# Comparison of crystals of space group Amm2 by mean nearest-neighbour distance and density

We calculated the mean nearest-neighbour distance and density of 17 crystals of space group Amm2 with PBEsol in VASP and list the results below. The mean atomic mass is not a calculated result but follows directly from the chemical formula.

<table>
<tr><th>crystal</th><th>mean atomic mass (u)</th><th>mean nearest-neighbour distance (Å)</th><th>density (g/cm³)</th></tr>
<tr><td>La2MgSi3Ge3</td><td>67.1</td><td>2.5873</td><td>5.24</td></tr>
<tr><td>BaCdPb2</td><td>166.0</td><td>3.2035</td><td>7.80</td></tr>
<tr><td>AlIn3O4</td><td>54.4</td><td>2.0133</td><td>5.40</td></tr>
<tr><td>Cu3Ag3Sn2</td><td>94.0</td><td>2.7102</td><td>9.64</td></tr>
<tr><td>MnCr3Ga2</td><td>58.4</td><td>2.4222</td><td>8.17</td></tr>
<tr><td>ZrHfAl2Ni2</td><td>73.5</td><td>2.5492</td><td>7.93</td></tr>
<tr><td>Co2Pd4Si3</td><td>69.8</td><td>2.3392</td><td>9.03</td></tr>
<tr><td>MnFe2Ni3B6</td><td>34.0</td><td>1.9532</td><td>7.25</td></tr>
<tr><td>Pd5PtSi3</td><td>90.2</td><td>2.4439</td><td>10.70</td></tr>
<tr><td>Ti3Co2NiSi3</td><td>44.9</td><td>2.3906</td><td>5.90</td></tr>
<tr><td>Zn3Ga2Hg3</td><td>117.2</td><td>2.7417</td><td>10.25</td></tr>
<tr><td>AgAu2PdPt2</td><td>166.4</td><td>2.7721</td><td>17.49</td></tr>
<tr><td>TiNi5Si2B</td><td>45.4</td><td>2.2022</td><td>7.09</td></tr>
<tr><td>Zr2TiNbN2</td><td>58.5</td><td>2.1382</td><td>6.85</td></tr>
<tr><td>HfGe3O8</td><td>43.7</td><td>1.8524</td><td>7.00</td></tr>
<tr><td>Al3GaP4</td><td>34.3</td><td>2.3645</td><td>2.80</td></tr>
<tr><td>Y3Sc3FeP2</td><td>57.7</td><td>2.7301</td><td>4.73</td></tr>
</table>

The lowest density, 2.80 g/cm³, belongs to Al3GaP4, and the highest, 17.49 g/cm³, to AgAu2PdPt2. Ordered by mean atomic mass, the crystals fall roughly into the same order of density.

The trend does not hold for La2MgSi3Ge3 relative to MnFe2Ni3B6. The mean atomic mass is higher for La2MgSi3Ge3 (67.1 u) than for MnFe2Ni3B6 (34.0 u), while the density is lower for La2MgSi3Ge3 (5.24 g/cm³) than for MnFe2Ni3B6 (7.25 g/cm³). Density is mean atomic mass divided by volume per atom, so the roomier packing of La2MgSi3Ge3 (21.26 Å³ per atom, against 7.78 Å³ for MnFe2Ni3B6) makes it less dense than MnFe2Ni3B6 even though its atoms are heavier. A mean density of 12.41 g/cm³ is found for the 3 crystals that contain palladium, compared with 6.86 g/cm³ for all others.

The calculations leave open whether each of these crystals can be made, and several exist only as theoretical structures.